## Table of densities of states near the Fermi level for crystals that contain silicon

Here are densities of states near the Fermi level for 13 crystals that contain silicon. The calculations used PBEsol and were carried out in PySCF. The mean atomic mass is derived from the formula, not from the calculations.

```
crystal                DOS within 0.2 eV of the Fermi level (states/eV per atom)  mean atomic mass (u)
HfSi (Pnma)                                                                 0.20                 103.3
Pt2SiGe (Pmn2_1)                                                            0.23                 122.7
SiGePbC (P3m1)                                                              0.12                  80.0
Pt2SiGe (Pmc2_1)                                                            0.23                 122.7
Si3Sn5 (P3m1)                                                               0.19                  84.7
NiIrSi (half-Heusler)                                                       0.81                  93.0
EuAl2Si2 (P-3m1)                                                            0.26                  52.4
HfSiTe (P4/nmm)                                                             0.18                 111.4
HfPdSiP (P4/nmm)                                                            0.57                  86.0
PdSi (Pnma)                                                                 0.24                  67.3
HfRhSiP (P4/nmm)                                                            0.40                  85.1
PtSi (wurtzite)                                                             0.32                 111.6
CoSi (zinc blende)                                                          0.49                  43.5
```

The density of states near the Fermi level ranges from 0.12 states/eV per atom for SiGePbC to 0.81 states/eV per atom for NiIrSi. The densities of states near the Fermi level and the mean atomic masses in this table are not clearly related. The mean density of states near the Fermi level is 0.19 states/eV per atom for the 3 crystals that contain germanium. For the remaining crystals it is 0.37 states/eV per atom.